We calculated the Fermi velocity and net spin moment per atom of 12 crystals that contain cobalt with PBE, running the calculations in PySCF. The table gathers the results. The geometry of each crystal comes from an earlier relaxation with PBEsol, a separate method. Note the difference in origin: the mean atomic mass follows from the formula, not from the calculations.

| crystal | structure | mean atomic mass (u) | mean Fermi velocity (×10⁵ m/s) | net moment per atom (μB) |
|---|---|---|---|---|
| CoPt | WC type | 127 | 3.9 | 1.12 |
| CoAg | WC type | 83 | 3.8 | 0.87 |
| FeCoPd2 | Heusler | 82 | 2.6 | 1.42 |
| CoBr3 | ReO3 type | 75 | 2.1 | 0.60 |
| CoCu | WC type | 61 | 3.5 | 0.83 |
| FeCoRuSi | F-43m | 61 | 3.6 | 1.17 |
| MnCoRuSi | F-43m | 61 | 1.8 | 1.00 |
| CoNiSi | half-Heusler | 49 | 2.0 | 0.50 |
| CoSi | CsCl type | 44 | 2.6 | 0.33 |
| CoCl3 | ReO3 type | 41 | 2.3 | 0.60 |
| CoF3 | ReO3 type | 29 | 2.2 | 0.82 |
| CoH3 | ReO3 type | 15 | 1.9 | 0.27 |

As a rough rule, crystals with a higher mean atomic mass also tend to have a larger net spin moment per atom. The trend breaks for CoAg and FeCoRuSi: CoAg has a higher mean atomic mass (83 u, against 61 u for FeCoRuSi), but the net spin moment per atom of CoAg is smaller, at 0.87 μB against 1.17 μB. Judging by mean atomic mass alone, you might expect the trend to hold for CoNiSi and CoF3, since CoNiSi has the higher mean atomic mass (49 u against 29 u). It does not hold here either: the net spin moment per atom of CoNiSi, 0.50 μB, is smaller than the 0.82 μB found for CoF3. CoAg and FeCoPd2 have nearly the same mean atomic mass, 83 u and 82 u, but clearly different net spin moment per atom: 0.87 μB against 1.42 μB. Scanning the net spin moment per atom column, you will find the largest value for FeCoPd2, at 1.42 μB, and the smallest for CoH3, at 0.27 μB.